The volume per atom and net spin moment per atom of crystals of space group R-3m

The table lists the volume per atom and net spin moment per atom of 7 crystals of space group R-3m, all calculated with r2SCAN in the unnamed code.

| crystal | volume per atom (Å³) | net moment per atom (μB) |
|---|---|---|
| BaReF6 | 14.913 | 0.38 |
| ErVC2 | 11.542 | 0.75 |
| MnFe2Ni12Pt | 11.228 | 1.18 |
| ZrFe6Ge4 | 13.778 | 1.48 |
| VPbO2 | 14.484 | 0.46 |
| BaMnF6 | 13.758 | 0.38 |
| Mn4GeTe5 | 25.556 | 2.00 |

Of all entries, Mn4GeTe5 shows the largest volume per atom (25.556 Å³), while MnFe2Ni12Pt shows the smallest (11.228 Å³). The net spin moment per atom and the volume per atom show no clear relation in this table.